**Calculated work function and density of states near the Fermi level of films that contain zirconium**

Calculations with PW91 in SIESTA 5.4.2 gave the work function and density of states near the Fermi level shown here. The set covers 10 films that contain zirconium. Structures come from an earlier relaxation with PBE.

```
crystal          crystal structure                    film  work function (eV)  DOS within 0.2 eV of the Fermi level (states/eV per atom)
Zr2Ni(101)                  I4/mcm                  10.2 Å               2.928                                                       1.20
ZrHfN2(010)                   C2/m                   4.8 Å               3.027                                                       0.66
Zr4TiC5(100)                  C2/m                   4.7 Å               3.205                                                       0.96
ZrTiSi2(100)                     –  7 Å, Zr at the surface               3.281                                                       0.58
Zr2SiGe(010)                P2_1/m                   5.8 Å               3.492                                                       0.41
Zr2Ti2NbN5(100)               C2/m                  18.2 Å               3.722                                                       0.41
ZrHfSi2(010)                P2_1/m                   3.8 Å               3.727                                                       0.63
ZrTiC2(110)                 P4/mmm                   6.8 Å               3.850                                                       0.27
ZrPtSi2(100)                Pmn2_1                   8.2 Å               4.016                                                       0.37
ZrPtGe2(100)                Pmn2_1                   4.1 Å               4.347                                                       0.51
```

In most cases, where the density of states near the Fermi level is higher, the work function is smaller. Not all pairs follow the trend. ZrHfSi2(010) has a higher density of states near the Fermi level than Zr2SiGe(010) (0.63 states/eV per atom vs. 0.41 states/eV per atom). Its work function is larger, though: 3.727 eV vs. 3.492 eV.

ZrPtGe2(100) and ZrTiC2(110) are another exception. ZrPtGe2(100) has the higher density of states near the Fermi level, 0.51 states/eV per atom against 0.27 states/eV per atom. Yet its work function is larger, 4.347 eV against 3.850 eV. The density of states near the Fermi level spans from 0.27 states/eV per atom for ZrTiC2(110) to 1.20 states/eV per atom for Zr2Ni(101).